For 14 films that contain cobalt, the density of states near the Fermi level and work function were calculated with PBE, using VASP, and the results are collected in the table. Before these calculations, the crystal structures had been relaxed with LDA.

| crystal | crystal structure | film | DOS within 0.2 eV of the Fermi level (states/eV per atom) | work function (eV) |
|---|---|---|---|---|
| Al3CoAu(11-20) | P3m1 | 8.2 Å | 0.41 | 4.6 |
| TiCoNiSi6(100) | I4mm | 7.2 Å | 0.41 | 4.7 |
| Al3Co(111) | Cu3Au type | 10.8 Å | 0.46 | 4.3 |
| CoNiSiGe(110) | P4mm | 8.9 Å | 0.59 | 4.8 |
| AlCo(110) | CsCl type | 7.9 Å | 0.65 | 4.9 |
| MnCo2Si(110) | Heusler | 7.8 Å | 0.67 | 4.8 |
| AlCoW(0001) | P3_112 | 4.3 Å | 0.68 | 4.5 |
| LaCo2Ge(11-20) | R-3m | 6.1 Å | 0.80 | 3.5 |
| CoRe3(10-10) | P6_3/mmc | 13.8 Å | 0.93 | 4.7 |
| Al2CoRu(001) | P2_1 | 9.3 Å | 1.08 | 4.5 |
| CoRe2W(10-10) | – | 9 Å, W at the surface | 1.12 | 4.5 |
| CoIrRu(11-20) | P3m1 | 6.6 Å | 1.31 | 4.5 |
| Co4Ru3(100) | C2/m | 12.4 Å | 1.63 | 4.8 |
| Co2C(001) | Pnnm | 4.2 Å | 1.74 | 5.1 |

A mean density of states near the Fermi level of 1.34 states/eV per atom is found for the 3 crystals that contain ruthenium, compared with 0.77 states/eV per atom for all others. For this set of crystals, knowing the work function says little about the density of states near the Fermi level.